For 11 films with (110) faces I calculated the work function and surface energy with PBEsol, using Quantum ESPRESSO, and the following table sets out the results.

| crystal | crystal structure | film | work function (eV) | surface energy (J/m²) |
|---|---|---|---|---|
| ZrTiS2(110) | P4mm | 4.9 Å | 3.4 | 0.58 |
| PdPb4(110) | Ccce | 11.8 Å | 3.9 | 0.58 |
| BaLi4P2(110) | I4_1/amd | 4.9 Å | 3.3 | 0.78 |
| NiPtSiGe(110) | P4mm | 9.4 Å | 4.8 | 0.85 |
| TiVC2(110) | P4/mmm | 8.4 Å | 4.2 | 1.56 |
| Al4Ni3Pt(110) | P4/mmm | 10.2 Å | 4.9 | 1.63 |
| Hf2NiRu(110) | P4/mmm | 4.5 Å | 4.0 | 1.88 |
| Zr2Cu(110) | I4/mmm | 9.0 Å | 3.9 | 1.92 |
| Ti2AlRu(110) | P4/mmm | 6.6 Å | 4.6 | 2.05 |
| Al4Co3Ru(110) | P4/mmm | 6.1 Å | 4.9 | 2.47 |
| ZrN(110) | rock salt | 9.6 Å | 2.8 | 2.85 |

If there is a connection between surface energy and work function in these crystals, the table does not show it clearly. The 3 crystals that contain aluminium have a mean work function of 4.8 eV, the others one of 3.8 eV.